The table below lists the calculated Poisson's ratio, shear modulus and Debye temperature of 10 crystals of four elements. All values were obtained with MACE-MPA-0 in MACE.

| crystal | Poisson's ratio | shear modulus (GPa) | elastic Debye temperature (K) |
|---|---|---|---|
| Mg2ZnCd5O8 (Cm) | 0.3775 | 26 | 296 |
| BaCaTi2O6 (Fm-3m) | 0.2521 | 106 | 663 |
| TiGe3As4O2 (P1) | 0.2320 | 15 | 216 |
| Ti2Pt2SiGe (Pmn2_1) | 0.3156 | 81 | 371 |
| SrSc2NbO6 (Pmc2_1) | 0.3259 | 59 | 501 |
| CdCoNiGe (P4mm) | 0.3337 | 49 | 323 |
| Sr2Au2AsP (P-6m2) | 0.2620 | 32 | 232 |
| ZrHf3C3O (Pmmm) | 0.2427 | 162 | 539 |
| AlIn2P2N (P3m1) | 0.3172 | 34 | 336 |
| HfW2MoN4 (P-3m1) | 0.3005 | 163 | 523 |

The shear modulus and the Debye temperature tend to rise together: a higher shear modulus usually comes with a higher Debye temperature. Not every pair follows the rule. For HfW2MoN4 the shear modulus is 163 GPa and for BaCaTi2O6 it is 106 GPa, yet the Debye temperature of HfW2MoN4 (523 K) is lower than that of BaCaTi2O6 (663 K). The results here do not indicate whether every crystal listed can be made. Several may exist only on paper.